### Calculated band gap and density of crystals of four elements

For 10 crystals of four elements I computed the band gap and density with PBEsol in Quantum ESPRESSO. The table gives the results.

```
crystal            band gap (eV)  density (g/cm³)
ZrHfAlN3 (I4mm)              0.0             8.74
MnFeNiPt (P3m1)              0.0            13.06
Hf2SiPbO8 (I-4m2)            2.1             8.14
CdHgTeSe (Pmm2)              0.0             6.85
K2NaAlF6 (Fm-3m)             7.0             3.00
MnGa2SiO6 (P-6m2)            0.0             5.07
Y2Zn2AuPt (P4mm)             0.0            10.17
CaMg2SbAs (P3m1)             0.9             3.74
Mg4TiSiO8 (P3m1)             4.6             3.27
Na3LiNb4O12 (R3)             2.9             4.54
```

Broadly, the density falls as the band gap rises across the table, though not in every case. An exception to this tendency: Hf2SiPbO8 has a band gap of 2.1 eV, above the 0.0 eV of MnGa2SiO6, but its density (8.14 g/cm³) is higher than that of MnGa2SiO6 (5.07 g/cm³).

With PBEsol, calculated band gaps usually come out smaller than measured values. These calculations do not show whether all of these crystals can be made, and some of them exist only on paper.